## Elastic constant C13, bulk modulus and elastic constant C33 for a set of crystals of space group P-3m1

Below are 8 crystals of space group P-3m1 with their elastic constant C13, bulk modulus and elastic constant C33. The values come from MACE-MPA-0 calculations run in MACE 0.3.16. The mean atomic mass is given for reference. It is derived from the formula, not computed.

| crystal | mean atomic mass (u) | C13 (GPa) | bulk modulus (GPa) | C33 (GPa) |
|---|---|---|---|---|
| TiNb2MoN4 | 48.2 | 228 | 355.26 | 701.2 |
| BaCu2GeO4 | 50.1 | 53 | 51.37 | 203.3 |
| Co2IrSi6 | 53.2 | 141 | 180.23 | 260.9 |
| ZrMoN2 | 53.8 | 225 | 274.01 | 501.2 |
| ZrTaN2 | 75.0 | 209 | 295.11 | 491.3 |
| Na2AgI3 | 89.1 | 14 | 19.58 | 28.0 |
| HfTa2N3 | 97.1 | 260 | 304.31 | 354.6 |
| SnPb2Se3 | 128.3 | 36 | 44.51 | 60.1 |

- The bulk modulus mostly follows the elastic constant C13. A higher elastic constant C13 usually comes with a higher bulk modulus.
- Compare ZrMoN2 with ZrTaN2. With 225 GPa against 209 GPa, ZrMoN2 has the higher elastic constant C13. Its bulk modulus, however, is lower, at 274.01 GPa against 295.11 GPa.
- The mean bulk modulus is 307.17 GPa for the 4 crystals that contain nitrogen and 73.92 GPa for all others.
- Among these crystals, TiNb2MoN4 has the highest bulk modulus (355.26 GPa) and Na2AgI3 the lowest bulk modulus (19.58 GPa).